### Crystals of space group P3m1 that contain oxygen: computed mean nearest-neighbour distance, density and density of states near the Fermi level

This entry collects mean nearest-neighbour distance, density and density of states near the Fermi level of 17 crystals of space group P3m1 that contain oxygen, each obtained with rev-vdW-DF2 in VASP.

| crystal | mean nearest-neighbour distance (Å) | density (g/cm³) | DOS within 0.2 eV of the Fermi level (states/eV per atom) |
|---|---|---|---|
| PtTeO | 2.43 | 11.349 | 0.1 |
| Nb2Mo2CO3 | 2.18 | 8.206 | 0.6 |
| CdGe2SnO5 | 2.12 | 5.689 | 0.1 |
| ScGe2SbO5 | 2.04 | 4.900 | 0.2 |
| ScGe2BiO5 | 2.08 | 6.086 | 0.2 |
| IrTeO | 2.36 | 10.992 | 1.1 |
| ScGe2AsO5 | 2.00 | 4.357 | 0.3 |
| HfTeO | 2.39 | 9.028 | 0.3 |
| ZnWPb2O5 | 2.13 | 8.969 | 0.5 |
| ZnCu2SnO5 | 1.97 | 5.736 | 0.6 |
| InGe2SbO5 | 2.09 | 5.370 | 0.3 |
| IrSO | 2.20 | 9.241 | 1.0 |
| AuGe2SbO5 | 2.06 | 6.491 | 0.3 |
| ZnSiGe2O5 | 1.92 | 4.521 | 0.1 |
| ZrCuGe2O5 | 2.02 | 4.710 | 0.2 |
| CuGe2SnO5 | 2.02 | 5.096 | 0.3 |
| ZnSiPb2O5 | 2.07 | 7.515 | 0.1 |

The mean nearest-neighbour distance of PtTeO, 2.43 Å, is the largest mean nearest-neighbour distance listed, while that of ZnSiGe2O5, 1.92 Å, is the smallest mean nearest-neighbour distance. Where the density is higher, the mean nearest-neighbour distance is mostly larger too. ZnCu2SnO5 and ScGe2SbO5 go against this tendency: ZnCu2SnO5 has the higher density (5.736 g/cm³ against 4.900 g/cm³), yet its mean nearest-neighbour distance is smaller (1.97 Å against 2.04 Å). AuGe2SbO5 is also an exception: its density of 6.491 g/cm³ is higher than the 5.689 g/cm³ of CdGe2SnO5, yet its mean nearest-neighbour distance of 2.06 Å is smaller than that of CdGe2SnO5 (2.12 Å). The mean nearest-neighbour distance increases steadily through ScGe2AsO5 2.00 Å, ScGe2SbO5 2.04 Å, ScGe2BiO5 2.08 Å, where a single element descends its group.

Some of these crystals exist only on paper. Calculations of this kind leave open whether they can be made.